**Calculated minimum direct gap and density of crystals of space group I4/mcm**

For 13 crystals of space group I4/mcm, minimum direct gap and density were computed at the LDA level using VASP 6.6.1 and are summarized in the table.

| crystal | minimum direct gap (eV) | density (g/cm³) |
|---|---|---|
| KHF2 | 7.3 | 2.7 |
| CsPbBr3 | 1.4 | 5.2 |
| LiInSe2 | 1.2 | 5.3 |
| ScInSe2 | 0.4 | 5.3 |
| CsPb2Cl5 | 3.8 | 5.5 |
| Ba3TiO5 | 2.5 | 5.9 |
| Ba3GeO5 | 2.8 | 6.3 |
| CsPb2Br5 | 3.1 | 6.3 |
| SrSnO3 | 2.1 | 6.5 |
| CsPb2I5 | 1.9 | 6.6 |
| AlTlSe2 | 0.2 | 6.6 |
| Ba3HfO5 | 2.6 | 7.0 |
| SrHfO3 | 4.1 | 8.0 |

The data give no consistent trend linking minimum direct gap to density. The density increases steadily in the series CsPb2Cl5 5.5 g/cm³, CsPb2Br5 6.3 g/cm³, CsPb2I5 6.6 g/cm³. The highest density is found for SrHfO3, the lowest density for KHF2. For the subset of 5 crystals that contain oxygen, the mean density is 6.7 g/cm³. For the remaining crystals it is 5.4 g/cm³.